The following table brings together 16 films that contain germanium, with ionisation energy and minimum direct gap for each, as calculated with HSE06@PBE in the program GPAW 26.7.0. Before these calculations, the crystal structures had been relaxed with a different method, r2SCAN.

```
crystal          crystal structure             film  ionisation energy (eV)  minimum direct gap (eV)
GeTe(11-20)                    R3m            4.2 Å                    4.89                     1.23
Si2GeC5(010)                    Cm            6.0 Å                    5.61                     1.28
Mg2Ge(111)            antifluorite           14.7 Å                    3.47                     1.38
Ge2TeSe(010)                    Cm           10.1 Å                    5.13                     1.39
GeSnTeSe(11-20)                R3m            4.2 Å                    5.08                     1.80
Si3Ge2Sn(11-20)               P3m1  8.1 Å, H-capped                    4.94                     1.80
CdGeP2(110)                  I-42d            4.0 Å                    6.03                     1.89
GeSnSeS(11-20)                 R3m            4.0 Å                    5.23                     2.09
Ge2SiN4(010)                P2_1/m            6.0 Å                    7.00                     2.67
CdGeO3(11-20)                 R-3c            5.3 Å                    7.42                     2.73
GeSnO4(001)                 I4_1/a           10.7 Å                    9.17                     3.07
Al2Ga2GeO8(001)               C2/m           22.9 Å                    8.03                     3.38
GeO2(101)                   rutile           12.1 Å                    8.65                     3.63
CsGeCl3(11-20)                 R3m            3.9 Å                    6.31                     4.35
Al2Ge2O7(001)                 C2/c            4.6 Å                    7.90                     5.16
Li2GeO3(100)                Cmc2_1            9.7 Å                    7.49                     5.67
```

There is a general trend linking the two properties. Crystals whose ionisation energy is higher mostly have a minimum direct gap that is larger too. GeSnO4(001) and Li2GeO3(100) go against the tendency: GeSnO4(001) has the higher ionisation energy of the two (9.17 eV against 7.49 eV), while its minimum direct gap is smaller (3.07 eV against 5.67 eV). At one end of the range stands Li2GeO3(100), whose minimum direct gap of 5.67 eV is the largest here. At the other end is GeTe(11-20), with 1.23 eV. Although CdGeO3(11-20) and Li2GeO3(100) share almost the same ionisation energy, namely 7.42 eV and 7.49 eV, they differ markedly in minimum direct gap, with 2.73 eV and 5.67 eV. Taken as a group, the 6 crystals that contain oxygen reach an average minimum direct gap of 3.94 eV, whereas the rest average 1.99 eV.